Below are formation energy, mean nearest-neighbour distance and shear modulus for 8 crystals of three elements. All numbers come from our own MACE-MPA-0 calculations in MACE.

| crystal | formation energy (eV/atom) | mean nearest-neighbour distance (Å) | shear modulus (GPa) |
|---|---|---|---|
| Ti2MnB6 (R-3m) | -0.80 | 1.923 | 221.1 |
| Zn2Ni5Cu (I4/mmm) | -0.11 | 2.532 | 64.8 |
| TiIrO4 (Pmmm) | -1.98 | 1.985 | 63.9 |
| Ni4SiGe3 (I4mm) | -0.24 | 2.388 | 42.8 |
| Co2SeC (Pmn2_1) | 0.20 | 1.998 | 33.6 |
| CdPdO2 (Pmna) | -0.85 | 2.094 | 30.4 |
| HfSn3Te8 (R-3m) | -0.32 | 2.939 | 10.7 |
| Tl2ICl (P4/mmm) | -0.93 | 3.446 | 6.4 |

The shear modulus and the mean nearest-neighbour distance tend to move in opposite directions: a higher shear modulus usually comes with a smaller mean nearest-neighbour distance. Compare Zn2Ni5Cu with Co2SeC: the shear modulus of Zn2Ni5Cu is higher (64.8 GPa against 33.6 GPa), and still its mean nearest-neighbour distance is larger, at 2.532 Å against 1.998 Å. For the mean nearest-neighbour distance, Tl2ICl leads the table with 3.446 Å, and Ti2MnB6 comes last with 1.923 Å.